The following table gathers 13 crystals of 5 elements. For each of them, the mean nearest-neighbour distance and Young's modulus were obtained by calculation with SevenNet-0 in SevenNet 0.13.0.

| crystal | structure | mean nearest-neighbour distance (Å) | Young's modulus (GPa) |
|---|---|---|---|
| CsKGeH6O6 | R3 | 1.29 | 17 |
| BaCaLiMgZn2 | Pm | 3.02 | 19 |
| RbZn2BCl2O3 | R32 | 1.93 | 28 |
| Al3In3Sb2As3P | P31m | 2.54 | 52 |
| ZrSi4Ge4SnC2 | Pmm2 | 2.21 | 70 |
| Al4Ga2As4PN | C222 | 2.26 | 72 |
| SrCa5GeSnO2 | Amm2 | 2.60 | 76 |
| Sc2TaNbAgAu | Cm | 2.94 | 83 |
| Ni3Pd2PtIr2Si4 | Pm | 2.33 | 83 |
| Ti2TaPd3SiGe2 | Pm | 2.54 | 83 |
| Sr2Ti2P2OF2 | I4/mmm | 2.34 | 103 |
| TiSiGe2N4O2 | P1 | 1.75 | 124 |
| BaSrZrTiO6 | Pmmm | 2.19 | 216 |

The largest mean nearest-neighbour distance in the table belongs to BaCaLiMgZn2 (3.02 Å), the smallest to CsKGeH6O6 (1.29 Å). One looks in vain here for a clear link between the mean nearest-neighbour distance and the Young's modulus. For ZrSi4Ge4SnC2 the mean nearest-neighbour distance is 2.21 Å, for BaSrZrTiO6 it is 2.19 Å, hardly different. The Young's modulus of the two, 70 GPa and 216 GPa, differs clearly.